For 9 point defects in crystals that contain hafnium, the table reports distance to the site's neighbours and density of states near the Fermi level. All entries come from PBE calculations run in the unnamed code.

```
crystal     crystal structure                      defect  mean distance to neighbours (Å)  DOS within 0.4 eV of the Fermi level (states/eV per atom)
HfSi                     Pnma  Nb-doped, cell of 32 atoms                             2.73                                                       0.30
Hf2Te3S3                    –             16.7% Se, sheet                             2.77                                                       0.19
Zr4HfTiN6                  Cm                    8.33% Se                             2.51                                                       0.34
Sr2HfRuO6                C2/m  Ag-doped, cell of 40 atoms                             2.91                                                       0.26
HfTaC2                   R-3m   F-doped, cell of 28 atoms                             2.46                                                       0.27
HfTiSi2Ge2               F222                      25% Sc                             2.81                                                       0.39
Hf2Nb3WN6                P3m1                    8.33% Ta                             2.19                                                       0.32
Zr3Hf2N5                 R-3m  As-doped, cell of 30 atoms                             2.55                                                       0.33
ScHf3Al12                P4mm  Si-doped, cell of 32 atoms                             2.92                                                       0.31
```

Values of density of states near the Fermi level range from 0.19 states/eV per atom for Hf2Te3S3 with 16.7% Se up to 0.39 states/eV per atom for HfTiSi2Ge2 with 25% Sc. Sorted by distance to the site's neighbours, the crystals fall in no recognizable order of density of states near the Fermi level.